Density and volume per atom across crystals of space group C2

The table lists the density and volume per atom of 9 crystals of space group C2, calculated with PBE in VASP 6.6.1. The mean atomic mass column reflects the formula of each crystal, not a computed value.

| crystal | density (g/cm³) | mean atomic mass (u) | volume per atom (Å³) |
|---|---|---|---|
| BeB2P3 | 2.514 | 21 | 13.6 |
| Be3Te4 | 5.149 | 77 | 24.8 |
| AlB3Sb4 | 5.383 | 68 | 21.1 |
| GaIn3As4 | 5.268 | 89 | 28.1 |
| Se | 4.400 | 79 | 29.8 |
| ZnSe4 | 4.867 | 76 | 26.0 |
| Na4ICl3 | 2.556 | 41 | 26.4 |
| Li | 0.574 | 7 | 20.1 |
| Be3CdSe4 | 4.704 | 57 | 20.1 |

Crystals with a higher mean atomic mass mostly have a higher density as well. The trend fails for Se against AlB3Sb4: Se leads in mean atomic mass (79 u against 68 u), but its density is lower (4.400 g/cm³ against 5.383 g/cm³). Although Se has heavier atoms than AlB3Sb4, it has the lower density. The volume per atom explains this fully: 29.8 Å³ for Se against 21.1 Å³ for AlB3Sb4. Density equals mean atomic mass over volume per atom, so the larger volume outweighs the heavier atoms. The density ranges from 0.574 g/cm³ for Li up to 5.383 g/cm³ for AlB3Sb4.